## Computed density of states near the Fermi level, surface energy and work function of films that contain aluminium

The following table collects the calculated density of states near the Fermi level, surface energy and work function of 19 films that contain aluminium. The calculations were carried out in CP2K at the PBE level.

| crystal | crystal structure | film | DOS within 0.2 eV of the Fermi level (states/eV per atom) | surface energy (J/m²) | work function (eV) |
|---|---|---|---|---|---|
| TiTaAlC(11-20) | P-3m1 | 7.7 Å | 0.6 | 2.7 | 3.486 |
| AlRu(110) | CsCl type | 10.5 Å | 1.0 | 2.3 | 4.855 |
| Al5Co2Rh3(100) | C2/m | 18.0 Å | 0.4 | 2.2 | 4.524 |
| AlCo(100) | Pmmn | 5.4 Å | 0.6 | 2.0 | 4.195 |
| VAl3(100) | I4/mmm | 5.7 Å | 0.7 | 1.9 | 4.590 |
| Al2CoNi(110) | P4/mmm | 6.1 Å | 0.6 | 1.9 | 4.702 |
| TiAl2(100) | Cmmm | 7.9 Å | 0.8 | 1.8 | 4.393 |
| Al3CoNiPt(110) | P4mm | 4.1 Å | 0.9 | 1.7 | 4.942 |
| Al3Ni2Cu2(001) | C2/m | 11.7 Å | 0.4 | 1.7 | 4.413 |
| AlWCN(11-20) | P3m1 | 6.2 Å | 0.3 | 1.7 | 4.340 |
| Al2CuRu(110) | P4/mmm | 6.5 Å | 0.4 | 1.6 | 4.754 |
| AlNi(110) | CsCl type | 8.2 Å | 0.5 | 1.6 | 4.891 |
| YAlGe(100) | Cmcm | 8.1 Å | 0.5 | 1.1 | 3.644 |
| Li9Al4(110) | P-1 | 8.7 Å | 0.4 | 0.9 | 3.675 |
| LiAl3(100) | I4/mmm | 10.1 Å | 0.4 | 0.9 | 4.240 |
| Al2In2CoAu(11-20) | R-3m | 4.2 Å | 0.7 | 0.9 | 4.133 |
| AlBAs2(110) | C2/m | 10.5 Å | 0.3 | 0.9 | 4.741 |
| Al2AgPd(110) | Heusler | 11.1 Å | 0.3 | 0.8 | 4.626 |
| LiAl(110) | Fd-3m | 9.0 Å | 0.3 | 0.8 | 4.278 |

No systematic dependence of the density of states near the Fermi level on the work function can be discerned among the crystals listed.